Calculations with SIESTA 5.4.2 at the optB88-vdW level yielded the work function and density of states near the Fermi level reported below for 7 films that contain nickel. Structural relaxation preceded these calculations and was done with PBEsol.

| crystal | crystal structure | film | work function (eV) | DOS within 0.2 eV of the Fermi level (states/eV per atom) |
|---|---|---|---|---|
| Ni3Ru(100) | Pmmn | 6.2 Å | 5.171 | 1.85 |
| NiCu(10-10) | R-3m | 4.3 Å | 4.950 | 1.35 |
| NiCu2Pt(010) | C2/m | 3.9 Å | 4.734 | 0.92 |
| CoNiPt(0001) | – | 12 Å, Pt at the surface | 5.461 | 1.13 |
| TiNiGe2(100) | Pmn2_1 | 5.8 Å | 4.462 | 0.78 |
| FeNi2(001) | P2/m | 12.1 Å | 4.867 | 1.00 |
| NiCu5(010) | Cmmm | 5.3 Å | 4.770 | 0.33 |

A higher density of states near the Fermi level is mostly found in crystals whose work function is also larger. For CoNiPt(0001) and Ni3Ru(100) the tendency does not hold. With 5.461 eV, the work function of CoNiPt(0001) is larger than the 5.171 eV of Ni3Ru(100), yet its density of states near the Fermi level, 1.13 states/eV per atom, is lower than 1.85 states/eV per atom. The work function ranges from 4.462 eV for TiNiGe2(100) to 5.461 eV for CoNiPt(0001).